### Ionisation energy, electron affinity and minimum direct gap of films with (110) faces

The ionisation energy, electron affinity and minimum direct gap of 8 films with (110) faces are listed in the table below. All values were calculated at the BLYP level with SIESTA. All calculations were performed on geometries previously relaxed with PBE.

| crystal | crystal structure | film | ionisation energy (eV) | electron affinity (eV) | minimum direct gap (eV) |
|---|---|---|---|---|---|
| In2PN(110) | – | 8 Å, N at the surface | 4.5 | 4.289 | 0.23 |
| InP(110) | – | 8 Å, P at the surface | 4.9 | 3.624 | 1.25 |
| Pb6SeS5(110) | P2/m | 11.1 Å | 4.5 | 3.593 | 0.90 |
| In2AsP(110) | – | 8 Å, As at the surface | 4.6 | 3.531 | 1.09 |
| In2SbP(110) | – | 8 Å, Sb at the surface | 3.9 | 3.203 | 0.67 |
| SiO2(110) | C222_1 | 4.4 Å | 8.2 | 2.518 | 5.63 |
| Lu2Si2O7(110) | C2/m | 16.0 Å | 6.2 | 2.101 | 4.13 |
| Cs3K2Cl5(110) | P4/mmm | 8.6 Å | 4.8 | 0.307 | 4.51 |

Among the crystals considered, SiO2(110) has the largest minimum direct gap, at 5.63 eV, while the smallest minimum direct gap, 0.23 eV, is obtained for In2PN(110). In most cases, the minimum direct gap is larger where the ionisation energy is higher. A deviation is observed for In2PN(110) compared with In2SbP(110). Its ionisation energy is higher (4.5 eV against 3.9 eV), but its minimum direct gap (0.23 eV) is smaller than that of In2SbP(110) (0.67 eV). When the crystals are grouped, the 4 that contain indium show a mean minimum direct gap of 0.81 eV, while the remainder show 3.79 eV.